The table below lists the gap between filled and empty levels and outward shift of the neighbours of 14 oxygen vacancies, all calculated with r2SCAN in the unnamed plane-wave code.

\begin{tabular}{lrrrr}
\hline
crystal & crystal structure & defect & gap between filled and empty levels (eV) & mean outward shift of neighbours (Å) \\
\hline
KBa4Sb3O & I4/mcm & O vacancy, cell of 35 atoms & 0.00 & 0.311 \\
WMoO6 & Pc & O vacancy (site 1 of 6), cell of 31 atoms & 0.00 & 0.060 \\
ThO2 & Pnma & O vacancy (3-fold site), cell of 23 atoms & 0.77 & 0.054 \\
InGaZnO4 & R3m & O vacancy (next to 1 Ga and 3 In), cell of 27 atoms & 0.79 & -0.016 \\
MgSb2O6 & P4\_2/mnm & O vacancy (site 2 of 2), cell of 35 atoms & 1.00 & -0.020 \\
CoMoTeO6 & – & O vacancy (1-fold site), sheet, cell of 35 atoms & 1.07 & -0.031 \\
Al2O3 & R-3c & O vacancy, cell of 39 atoms & 4.75 & -0.040 \\
MnCr2O4 & spinel & O vacancy (site 1 of 2), cell of 27 atoms & 1.77 & -0.066 \\
SrRuTeO6 & P312 & O vacancy, cell of 26 atoms & 0.56 & -0.073 \\
ZnRh2O4 & spinel & O vacancy, cell of 55 atoms & 1.14 & -0.130 \\
PbSO3 & P2\_1/m & O vacancy (site 1 of 2), cell of 39 atoms & 2.57 & -0.153 \\
TiO2 & C222\_1 & O vacancy (site 1 of 3), cell of 35 atoms & 0.99 & -0.162 \\
MgZn4O5 & I-4 & O vacancy (next to 4 Zn), cell of 39 atoms & 2.16 & -0.212 \\
CaCl2O4 & – & O vacancy, sheet, cell of 27 atoms & 3.19 & -0.594 \\
\hline
\end{tabular}

The outward shift of the neighbours and the gap between filled and empty levels tend to move in opposite directions: crystals with a larger outward shift of the neighbours usually have a smaller gap between filled and empty levels. The O vacancy in Al2O3 and the O vacancy in TiO2 go against this. Although the O vacancy in Al2O3 has the larger outward shift of the neighbours of the two (-0.040 Å and -0.162 Å), its gap between filled and empty levels of 4.75 eV is larger than the 0.99 eV of the O vacancy in TiO2.